The table below lists the work function and surface energy of 11 films with (100) faces, calculated with LDA in SIESTA.

```
crystal       crystal structure    film  work function (eV)  surface energy (J/m²)
NbWO4(100)                 Cmmm   6.9 Å               5.242                  1.833
NiPtSi2(100)             Pmn2_1   5.2 Å               4.778                  2.119
NiIrSi2(100)             Pmn2_1   3.5 Å               4.668                  2.403
NbNi3(100)                 Pmmn   8.4 Å               4.650                  2.904
Ag3Sn(100)                 Pmmn   7.2 Å               4.646                  1.048
HfTaSi4(100)               Pmma   7.2 Å               4.451                  1.715
CuAuSn(100)              I4/mmm   4.1 Å               4.404                  1.369
TiAl3(100)               I4/mmm   7.6 Å               4.238                  2.155
Al4CuRu(100)               I422  12.0 Å               4.128                  2.023
Al8Co3(100)                C2/m  12.1 Å               4.000                  1.278
NbW(100)                   Cmmm   9.6 Å               3.596                  3.927
```

The highest surface energy in the table belongs to NbW(100) (3.927 J/m²), the lowest to Ag3Sn(100) (1.048 J/m²). No clear relation between the surface energy and the work function can be seen in this table. Dividing the table into the 3 crystals that contain niobium and the remainder gives mean surface energies of 2.888 J/m² and 1.764 J/m², respectively.